Listed below are 8 crystals that contain antimony, each with its effective electron mass and band gap, all calculated with rev-vdW-DF2 as implemented in CP2K 2026.2. These calculations start from structures that had already been relaxed with PBEsol.

| crystal | structure | electron mass (mₑ) | band gap (eV) |
|---|---|---|---|
| Al2SbAs | P3m1 | 0.11 | 0.336 |
| AlGa3SbAs2P | Cm | 0.07 | 0.353 |
| Li6SbAs | Amm2 | 0.27 | 0.546 |
| K4Mg4Sb3P | I4mm | 0.15 | 1.175 |
| K2Mg2SbP | Imma | 0.15 | 1.337 |
| K2Al2Sb2O7 | P-3m1 | 0.70 | 3.388 |
| Rb2Al2Sb2O7 | P-3m1 | 0.74 | 3.493 |
| Cs2Al2Sb2O7 | P-3m1 | 0.76 | 3.570 |

At the extremes of the table are Cs2Al2Sb2O7, whose band gap of 3.570 eV is the largest band gap listed, and Al2SbAs, whose band gap of 0.336 eV is the smallest band gap. The effective electron mass and the band gap rise together in most cases, though not in every pair of crystals. Li6SbAs departs from this tendency. Its effective electron mass is larger than that of K2Mg2SbP (0.27 mₑ against 0.15 mₑ), yet its band gap is smaller (0.546 eV against 1.337 eV). The series K2Al2Sb2O7 3.388 eV, Rb2Al2Sb2O7 3.493 eV, Cs2Al2Sb2O7 3.570 eV, in which one element descends its group, shows a band gap that increases throughout. The mean band gap is 3.484 eV among the 3 crystals that contain oxygen and 0.749 eV among those that do not.